# Table of band gap and electron affinity for films with (11-20) faces

Calculations with PBE, carried out in GPAW 26.7.0, gave the band gap and electron affinity of 6 films with (11-20) faces shown in the table. All crystal structures had been relaxed with PBEsol before these calculations.

```
crystal           crystal structure              film  band gap (eV)  electron affinity (eV)
ZnCdTeSe(11-20)                P3m1             4.3 Å            2.6                    3.05
Mg4TeSeS2(11-20)               P3m1             6.3 Å            2.6                    3.20
Si5Sn(11-20)                   P3m1   7.9 Å, H-capped            1.3                    3.35
Si(11-20)                  P6_3/mmc  11.5 Å, H-capped            1.2                    3.49
ScAgS2(11-20)                   R3m             5.5 Å            1.5                    4.06
AlIn2As3(11-20)                P3m1             6.3 Å            0.4                    4.53
```

A tendency was seen for the electron affinity to be smaller in crystals with a larger band gap. The trend was broken by ScAgS2(11-20) and Si5Sn(11-20): although the band gap was larger for ScAgS2(11-20) (1.5 eV) than for Si5Sn(11-20) (1.3 eV), the electron affinity of ScAgS2(11-20) was larger, at 4.06 eV against 3.35 eV.